Calculated mean nearest-neighbour distance and formation energy of crystals of space group P6/mmm

For 13 crystals of space group P6/mmm, the mean nearest-neighbour distance and formation energy were calculated with MACE-MPA-0, using MACE. The results are collected in the following table.

```
crystal	mean nearest-neighbour distance (Å)	formation energy (eV/atom)
YAl2Ru3	2.62	-0.4122
LaYRu6Sn4	2.77	-0.1505
La2O3	2.46	-3.3612
NbB2	2.02	-0.7379
HfP2	2.58	-0.2343
LaMn2Ni3	2.57	-0.1683
CaMg9Fe2	2.83	0.1509
GdAg3Si2	2.77	-0.0824
TiB2	1.96	-1.0619
LuB2	2.12	-0.7106
FeNiSn2	2.65	-0.0988
LuIr3B2	2.34	-0.6966
ZrFe6Si6	2.40	-0.4800
```

Where the formation energy was higher, the mean nearest-neighbour distance was mostly larger too. One exception was LuB2: its formation energy was higher than that of La2O3 (−0.7106 eV/atom against −3.3612 eV/atom), yet its mean nearest-neighbour distance, 2.12 Å, was smaller than the 2.46 Å of La2O3.

LaMn2Ni3 and YAl2Ru3 also ran against the tendency. LaMn2Ni3 had the higher formation energy, −0.1683 eV/atom against −0.4122 eV/atom, but its mean nearest-neighbour distance was smaller, 2.57 Å compared with 2.62 Å. The mean formation energy was −1.2267 eV/atom for the 3 crystals that contain lanthanum and −0.4364 eV/atom for the others.